The following table contains calculated distance to the site's neighbours and change in volume per atom for 11 point defects in crystals that contain antimony. The calculations used SevenNet-l3i5 as implemented in SevenNet.

| crystal | crystal structure | defect | mean distance to neighbours (Å) | change in volume (%) |
|---|---|---|---|---|
| B3SbAs2 | Cm | Ge-doped, cell of 36 atoms | 2.14 | 0.2 |
| InCoCuSb | Pmn2_1 | 12.5% As | 2.49 | -1.3 |
| Al2SbAs | P-4m2 | S-doped, cell of 32 atoms | 2.49 | -0.8 |
| CoSbS | P2_13 | Cl-doped, cell of 48 atoms | 2.49 | 0.4 |
| GaSb | zinc blende | S-doped, cell of 32 atoms | 2.54 | -1.6 |
| SrPtSb | P-6m2 | 25% Sn, +0.75% biaxial strain in the (0001) plane | 2.61 | -0.2 |
| Zr3Ni3Sb4 | I-43d | Co-doped, cell of 40 atoms | 2.64 | -0.2 |
| In4Sb3As | Amm2 | 12.5% Cd | 2.78 | -0.7 |
| PtBiSb | R3 | 25% In | 2.85 | -1.5 |
| In8Sb3As2P3 | Pm | 6.25% Pb | 2.87 | 1.0 |
| Sb | R-3m | Ge-doped, cell of 32 atoms | 3.10 | -1.0 |

Of the crystals listed, In8Sb3As2P3 with 6.25% Pb has the largest change in volume per atom (1.0 %) and S-doped GaSb the smallest (-1.6 %). No clear relation between the distance to the site's neighbours and the change in volume per atom is apparent in the table.